## Calculated minimum optical phonon frequency, Young's modulus and density for crystals that contain aluminium

We calculated minimum optical phonon frequency, Young's modulus and density for 11 crystals that contain aluminium with GFN1-xTB, using tblite 0.8.0. The table gives the results.

\begin{tabular}{lrrrr}
\hline
crystal & structure & min. optical phonon at Γ (cm⁻¹) & Young's modulus (GPa) & density (g/cm³) \\
\hline
AlGa4SbAs4 & I-4m2 & 31 & 68.2 & 4.9 \\
AlGa4As5 & Imm2 & 51 & 72.3 & 4.8 \\
AlGa5As4P2 & R3 & 55 & 82.3 & 4.4 \\
Al2Ga3As4P & R3m & 38 & 79.3 & 4.3 \\
AlGa3SbP3 & R3m & 66 & 81.4 & 4.0 \\
AlGaInP3 & Imm2 & 67 & 86.7 & 3.6 \\
Al2Ga3InP6 & Pm & 56 & 92.5 & 3.5 \\
Al5GaAs3P3 & P3m1 & 39 & 85.0 & 3.3 \\
Al8As5P3 & Pm & 42 & 81.9 & 3.3 \\
Al5AsP3N & Cm & 71 & 92.0 & 2.7 \\
Al4GaP5 & I-4 & 117 & 91.4 & 2.6 \\
\hline
\end{tabular}

Al2Ga3InP6 has the highest Young's modulus in the table, 92.5 GPa. The lowest Young's modulus, 68.2 GPa, belongs to AlGa4SbAs4. Where the density is higher, the Young's modulus is mostly lower. The trend does not hold for AlGaInP3 and Al8As5P3. With 3.6 g/cm³ against 3.3 g/cm³, the density of AlGaInP3 is higher, while its Young's modulus, 86.7 GPa against 81.9 GPa, is higher. A further deviation concerns AlGa5As4P2 and AlGa3SbP3. Although AlGa5As4P2 has the higher density (4.4 g/cm³, compared with 4.0 g/cm³ for AlGa3SbP3), its Young's modulus is higher, at 82.3 GPa compared with 81.4 GPa for AlGa3SbP3. Separating the 7 crystals that contain arsenic gives a mean Young's modulus of 80.1 GPa for them and 88.0 GPa for the rest.